**Crystals that contain indium: band gaps**

We look at the band gaps of 12 crystals that contain indium. The numbers are calculated, not measured. The method is r2SCAN+D3(BJ), and the program is GPAW 26.7.0. The crystal structures were relaxed beforehand with r2SCAN. Unlike the other columns, the mean atomic mass is not computed. It is taken from the formula.

```
crystal,structure,mean atomic mass (u),band gap (eV)
In6SbAs5,P3m1,98.77,0.00
In2CdSnAs4,I-42m,95.06,0.00
Ga2In2SbAsP2,Cm,78.46,0.19
In2CdSnAs2P2,Fmm2,84.07,0.44
AlGa2In2SbAs4,Cm,81.75,0.63
In3AsP2,Cm,80.22,0.73
AlIn4As3P2,Cm,77.30,0.79
InP,zinc blende,72.90,1.01
Al3In3As5P,Cm,69.25,1.23
InAlN2,Pmc2_1,42.45,1.78
Al2InAsP2,Cm,50.94,1.84
Al2InSi3C3N3,P31m,27.59,3.37
```

The mean band gap is 0.65 eV for the 9 crystals that contain arsenic. It is 2.05 eV for the others. The mean atomic mass and the band gap tend to move in opposite directions. A higher mean atomic mass mostly comes with a smaller band gap. Compare AlGa2In2SbAs4 with Ga2In2SbAsP2. The mean atomic mass of AlGa2In2SbAs4 is higher, 81.75 u against 78.46 u. But the band gap of AlGa2In2SbAs4 is larger, 0.63 eV against 0.19 eV.